# Calculated substitution energy and distance to the site's neighbours of sulfur-doped crystals

We begin with a table of 17 sulfur-doped crystals, giving the substitution energy and distance to the site's neighbours of each as calculated with PET-OMat-S+D3(BJ) in the program UPET 0.3.1.

```
crystal,crystal structure,defect,substitution energy (eV),mean distance to neighbours (Å)
MgCl2,P4_2/mnm,"S-doped, −1% biaxial strain in the (001) plane, cell of 24 atoms",2.9,2.50
CsK3Br4,Im-3m,"S-doped, cell of 32 atoms",2.8,3.42
HfCl4,P2/c,"S-doped, cell of 30 atoms",2.7,2.45
MgBr2,CdI2 type,"S-doped, −0.5% biaxial strain in the (0001) plane, cell of 27 atoms",2.3,2.48
Si3Ge3N8,P-6,"S-doped, cell of 28 atoms",2.2,2.23
SiGe5N8,Pm,"S-doped, cell of 28 atoms",1.9,2.23
Mg3VN3,Cmcm,"S-doped, cell of 28 atoms",1.0,2.17
BAs,zinc blende,"S-doped, cell of 32 atoms",0.5,2.00
Se,P3_121,"S-doped, cell of 27 atoms",0.0,2.27
Bi2Se3,R-3m,"S-doped, cell of 35 atoms",-0.2,3.00
Sb3TeSe2,P-3m1,"S-doped, cell of 48 atoms",-0.2,3.01
BiSbSe2Br2,P2_1/m,"S-doped, cell of 24 atoms",-0.2,2.63
K3SbSe4,R3c,"S-doped, cell of 32 atoms",-0.3,2.37
SrSe,rock salt,"S-doped, cell of 32 atoms",-0.3,3.05
CdTe,wurtzite,"S-doped, cell of 36 atoms",-0.5,2.59
In6SbAs2P3,P3m1,"S-doped, cell of 36 atoms",-0.6,2.66
MgTe,wurtzite,"S-doped, cell of 36 atoms",-1.2,2.49
```

The highest substitution energy in the table belongs to S-doped MgCl2, at 2.9 eV, and the lowest to S-doped MgTe, at -1.2 eV. Setting the distance to the site's neighbours against the substitution energy, we find no consistent pattern in these crystals. Splitting the table, the mean substitution energy is -0.6 eV for the 3 crystals that contain tellurium and 1.1 eV for the remaining ones. The defects considered carry no charge, and the energies assume that atoms are exchanged with the pure elements.